Calculated values of mean nearest-neighbour distance and density are given below for 8 crystals that contain indium. All were obtained with PET-OMat-S using UPET.

| crystal | structure | mean nearest-neighbour distance (Å) | density (g/cm³) |
|---|---|---|---|
| In2Bi3Sb | P-6m2 | 3.249 | 8.604 |
| ScIn3 | Cu3Au type | 3.216 | 6.874 |
| AlGa2In3Te6 | Cm | 2.979 | 6.145 |
| YAl3In2N6 | Cm | 1.975 | 4.974 |
| InBSb2 | P-4m2 | 2.495 | 5.782 |
| Ga3InN4 | P-43m | 2.008 | 6.176 |
| InPb | R-3m | 3.453 | 8.917 |
| Ga3InSb4 | R3m | 2.710 | 5.319 |

The mean nearest-neighbour distance is mostly larger where the density is higher. An exception is formed by Ga3InN4 and Ga3InSb4: the density of Ga3InN4 (6.176 g/cm³) is higher than that of Ga3InSb4 (5.319 g/cm³), yet its mean nearest-neighbour distance (2.008 Å) is smaller than that of Ga3InSb4 (2.710 Å). The mean nearest-neighbour distance is 2.979 Å for AlGa2In3Te6 and 2.008 Å for Ga3InN4, a clear difference, even though the density is almost the same (6.145 g/cm³ and 6.176 g/cm³). Among the crystals listed, InPb has the highest density, at 8.917 g/cm³, and YAl3In2N6 the lowest, at 4.974 g/cm³.